## Films that contain cobalt: calculated density of states near the Fermi level, mean nearest-neighbour distance and work function

We calculate the density of states near the Fermi level, mean nearest-neighbour distance and work function of 18 films that contain cobalt with r2SCAN, using the unnamed code, and collect the results in the table below.

| crystal | crystal structure | film | DOS within 0.2 eV of the Fermi level (states/eV per atom) | mean nearest-neighbour distance (Å) | work function (eV) |
|---|---|---|---|---|---|
| Ti2Co3Pt15(111) | – | 11 Å, Ti at the surface | 0.97 | 2.68 | 5.340 |
| Ta10CoNiMo8(110) | – | 9 Å, Ni at the surface | 0.72 | 2.67 | 4.723 |
| CoCuSn2(10-10) | P-3m1 | 10.3 Å | 0.70 | 2.53 | 4.389 |
| TiAlCoIr(110) | – | 8 Å, Ti at the surface | 0.75 | 2.50 | 4.725 |
| Co3Ni2Pt(001) | I4_1/amd | 10.5 Å | 0.90 | 2.49 | 4.612 |
| Al2CoIr(110) | Heusler | 8.3 Å | 0.55 | 2.48 | 5.022 |
| Co2Ir7Ru5Si14(110) | – | 15 Å, Co at the surface | 0.45 | 2.44 | 4.908 |
| Fe2Co3Pt(100) | – | 8 Å, Pt at the surface | 0.69 | 2.43 | 4.813 |
| TiCo2Hg(110) | Heusler | 8.6 Å | 0.90 | 2.42 | 4.585 |
| AlCo(110) | CsCl type | 6.0 Å | 0.73 | 2.41 | 4.873 |
| GaCoCuAs(010) | Pmn2_1 | 11.5 Å | 0.54 | 2.36 | 4.580 |
| CoNi2IrSi6Ge2(11-20) | – | 8 Å, Ir at the surface | 0.35 | 2.34 | 5.027 |
| Co2NiSi6(100) | I4/mmm | 7.5 Å | 0.51 | 2.29 | 5.109 |
| CoSi2(111) | fluorite | 12.4 Å | 0.49 | 2.28 | 5.171 |
| Co2NiPtSi4(010) | – | 12 Å, Ni at the surface | 0.28 | 2.26 | 4.524 |
| CoAuSi2(100) | Pmn2_1 | 5.2 Å | 0.44 | 2.26 | 4.682 |
| Co3Pd2PtSeO5(100) | – | 13 Å, Se at the surface | 0.22 | 1.94 | 5.130 |
| Zr3Co2PtB3C3(100) | – | 10 Å, Pt at the surface | 0.34 | 1.82 | 4.551 |

This set of crystals shows no clear link between work function and mean nearest-neighbour distance.